**Point defects in crystals that contain oxygen: computed maximum atomic spin moment and gap between filled and empty levels**

Calculations with r2SCAN+rVV10 in VASP were carried out for 7 point defects in crystals that contain oxygen, and the resulting maximum atomic spin moment and gap between filled and empty levels are collected in the table. Structural relaxation was done separately with r2SCAN, and the relaxed structures were used as input.

\begin{tabular}{lrrrr}
\hline
crystal & crystal structure & defect & max. spin moment of an atom (μB) & gap between filled and empty levels (eV) \\
\hline
LiIO3 & P6\_3 & Co-doped, cell of 30 atoms & 2.0 & 0.39 \\
Zr3SiO8 & P-43m & Si vacancy, cell of 47 atoms & 0.7 & 0.43 \\
ZrO2 & Pca2\_1 & 25\% Cd & 0.5 & 0.00 \\
TiZn2O4 & P4\_322 & Au-doped, cell of 28 atoms & 0.5 & 0.19 \\
Al2O3 & R3m & Pb-doped, cell of 35 atoms & 0.3 & 0.18 \\
SrWO4 & I4\_1/a & Ta-doped, cell of 24 atoms & 0.2 & 0.00 \\
HfSn3O8 & Pmmm & Ga-doped, cell of 24 atoms & 0.1 & 0.00 \\
\hline
\end{tabular}

Gap between filled and empty levels and maximum atomic spin moment follow each other loosely: the crystals with a larger gap between filled and empty levels are mostly those with a larger maximum atomic spin moment. Exceptions exist, such as Pb-doped Al2O3 compared with ZrO2 with 25% Cd. The gap between filled and empty levels of Pb-doped Al2O3 (0.18 eV) is larger than that of ZrO2 with 25% Cd (0.00 eV), but its maximum atomic spin moment (0.3 μB) is smaller than 0.5 μB.